# Crystals that contain germanium: mean nearest-neighbour distance, maximum zone-centre phonon frequency without LO shift and minimum optical phonon frequency

The table below lists mean nearest-neighbour distance, maximum zone-centre phonon frequency without LO shift and minimum optical phonon frequency for 13 crystals that contain germanium, calculated with PET-OMat-S in UPET. The mean atomic mass is not a calculated result. It follows from the formula.

| crystal | structure | mean nearest-neighbour distance (Å) | max. phonon at Γ, no LO shift (cm⁻¹) | min. optical phonon at Γ (cm⁻¹) | mean atomic mass (u) |
|---|---|---|---|---|---|
| Mg4GeBr4 | P-43m | 2.771 | 253 | -73.1 | 54 |
| GeAs2Te2S2 | I-4m2 | 2.701 | 235 | -223.4 | 77 |
| HfTiGe2 | P4/mmm | 2.663 | 249 | 79.3 | 93 |
| SiGe5Sn6 | Cm | 2.598 | 340 | 32.7 | 92 |
| Sc2GeTe2S2 | Imm2 | 2.598 | 288 | -116.7 | 69 |
| Ru4Ge3Pb | R3 | 2.517 | 263 | 83.4 | 104 |
| Si2GeSn | P-4m2 | 2.498 | 363 | 78.9 | 62 |
| Ti2Co2SiGe | P-6 | 2.424 | 421 | 54.0 | 52 |
| CoPdSiGe | P2_1 | 2.362 | 367 | 95.5 | 67 |
| Co3W3Si2GeSn | Pm | 2.351 | 498 | 74.5 | 98 |
| HfGeO3 | Amm2 | 1.965 | 608 | -217.4 | 60 |
| Si4GeC5 | P3m1 | 1.903 | 903 | 131.1 | 25 |
| Si3Ge2SnN8 | C2 | 1.781 | 922 | 138.8 | 33 |

The table shows a tendency for mean nearest-neighbour distance to be smaller where maximum zone-centre phonon frequency without LO shift is higher. SiGe5Sn6 and Ru4Ge3Pb do not fit this pattern. Maximum zone-centre phonon frequency without LO shift is higher for SiGe5Sn6 (340 cm⁻¹ against 263 cm⁻¹), while its mean nearest-neighbour distance is larger (2.598 Å against 2.517 Å). Mean nearest-neighbour distance is largest for Mg4GeBr4 (2.771 Å) and smallest for Si3Ge2SnN8 (1.781 Å).

Imaginary phonon frequencies appear in the table with a negative sign. One such frequency is enough to show that this form of the structure is not stable. These calculations do not show whether all of these crystals can be made. Some exist only on paper.